We calculated the elastic constant C13 and elastic constant C11 for 11 crystals of space group I4/mmm using PET-MAD-S 1.6 in UPET 0.3.1, and the results are gathered in the table. Unlike the other columns, the mean atomic mass comes from the formula alone and needs no calculation.

| crystal | C13 (GPa) | mean atomic mass (u) | C11 (GPa) |
|---|---|---|---|
| Ti2N2O | 115.1 | 28 | 194 |
| Ta3NbC4 | 76.9 | 85 | 600 |
| Ba2TiO4 | 63.9 | 55 | 211 |
| InAu3Sb2 | 47.2 | 158 | 88 |
| Ba3NiO4 | 39.1 | 67 | 197 |
| Ba3PtO4 | 28.4 | 84 | 209 |
| Ba3PdO4 | 28.2 | 73 | 202 |
| Cu3Br4F2 | 19.9 | 61 | 55 |
| Ca2Bi | 13.9 | 96 | 59 |
| ZnCd2Br4F2 | 13.3 | 72 | 47 |
| K3Na2Br5 | 5.5 | 56 | 31 |

The highest elastic constant C13 in the table belongs to Ti2N2O, at 115.1 GPa. At the other end, K3Na2Br5 has the lowest elastic constant C13, at 5.5 GPa. Looking down the table, you will see that a higher elastic constant C11 mostly comes with a higher elastic constant C13, although not in every case. Compare Ti2N2O with Ba3PtO4. The elastic constant C13 is 115.1 GPa for Ti2N2O and 28.4 GPa for Ba3PtO4, so Ti2N2O has the higher elastic constant C13. Even so, its elastic constant C11 is lower: 194 GPa against 209 GPa. The 3 crystals that contain bromine have a mean elastic constant C13 of 12.9 GPa. The others average 51.6 GPa.